**Computed minimum direct gap, ionisation energy and electron affinity for films that contain oxygen**

Using GPAW at the WC level, I obtained the minimum direct gap, ionisation energy and electron affinity for 18 films that contain oxygen, as tabulated below. The structures used here had been relaxed beforehand with PBEsol, a different method.

| crystal | crystal structure | film | minimum direct gap (eV) | ionisation energy (eV) | electron affinity (eV) |
|---|---|---|---|---|---|
| SiO2(100) | rutile | 4.2 Å | 4.745 | 8.8 | 4.03 |
| KBrO3(11-20) | R3m | 8.9 Å | 4.189 | 6.6 | 2.44 |
| YNbO4(001) | P2/c | 5.3 Å | 4.101 | 7.3 | 3.16 |
| Y2ScAlO6(11-20) | – | 8 Å, O at the surface | 3.774 | 6.1 | 2.34 |
| Zr3Hf2O10(110) | – | 7 Å, Hf at the surface | 3.323 | 6.1 | 2.77 |
| GaPO4(100) | I-4 | 7.4 Å | 3.233 | 8.6 | 5.36 |
| NaLiAl2O4(010) | C2/m | 7.1 Å | 3.183 | 5.3 | 2.11 |
| ZrO2(110) | – | 7 Å, Zr at the surface | 3.050 | 5.9 | 2.89 |
| MgZnO2(110) | – | 8 Å, Zn at the surface | 2.674 | 4.6 | 3.28 |
| Ta2O5(010) | Cmmm | 6.5 Å | 2.673 | 5.7 | 3.99 |
| LiGaO2(11-20) | R-3m | 5.8 Å | 2.551 | 6.0 | 3.49 |
| HfTiO4(100) | Pmma | 5.8 Å | 2.503 | 6.6 | 4.42 |
| TiO2(010) | Pbca | 9.2 Å | 2.485 | 7.9 | 5.46 |
| ZnO(001) | rock salt | 12.8 Å | 2.227 | 5.2 | 4.39 |
| Ga2O3(100) | C2/m | 11.9 Å | 2.123 | 7.2 | 5.13 |
| AlGaO3(11-20) | R3c | 4.9 Å | 2.066 | 6.9 | 4.80 |
| GeSnO4(010) | Cmmm | 9.8 Å | 0.875 | 7.1 | 6.25 |
| Hf5Se2O8(100) | – | 12 Å, Se at the surface | 0.323 | 5.3 | 5.08 |

Across the table, the electron affinity and the minimum direct gap broadly move in opposite directions. Compare SiO2(100) and NaLiAl2O4(010). The electron affinity of SiO2(100) is larger (4.03 eV against 2.11 eV), but its minimum direct gap is larger (4.745 eV against 3.183 eV), contrary to the tendency. SiO2(100) and Ta2O5(010) have nearly the same electron affinity (4.03 eV and 3.99 eV) but clearly different minimum direct gaps (4.745 eV and 2.673 eV). Of all entries, SiO2(100) has the largest minimum direct gap (4.745 eV) and Hf5Se2O8(100) the smallest (0.323 eV).